The table below lists the surface energy, density of states near the Fermi level and mean nearest-neighbour distance of 7 films with (001) faces that contain silver. I calculated all values with r2SCAN in VASP.

```
crystal,crystal structure,film,surface energy (J/m²),DOS within 0.2 eV of the Fermi level (states/eV per atom),mean nearest-neighbour distance (Å)
TaAg(001),P4/nmm,18.1 Å,4.096,0.9,2.796
AgW2(001),Fmmm,13.9 Å,4.045,0.8,2.714
Ag2Pt3(001),C2/m,13.5 Å,1.335,0.8,2.744
CaAg(001),Cmcm,18.3 Å,0.730,0.5,2.986
CuAg(001),C2/m,4.3 Å,1.187,0.3,2.570
CuAgSn(001),I4/mmm,12.6 Å,0.505,0.3,2.704
Cu6Ag(001),C2/m,11.5 Å,1.892,0.3,2.496
```

Crystals with a higher density of states near the Fermi level mostly turn out to have a larger mean nearest-neighbour distance as well. AgW2(001) and CaAg(001) break the pattern. With 0.8 states/eV per atom, AgW2(001) has the higher density of states near the Fermi level (against 0.5 states/eV per atom for CaAg(001)), while its mean nearest-neighbour distance of 2.714 Å is smaller than the 2.986 Å of CaAg(001). If I sort the table by mean nearest-neighbour distance, CaAg(001) comes out on top at 2.986 Å and Cu6Ag(001) at the bottom at 2.496 Å.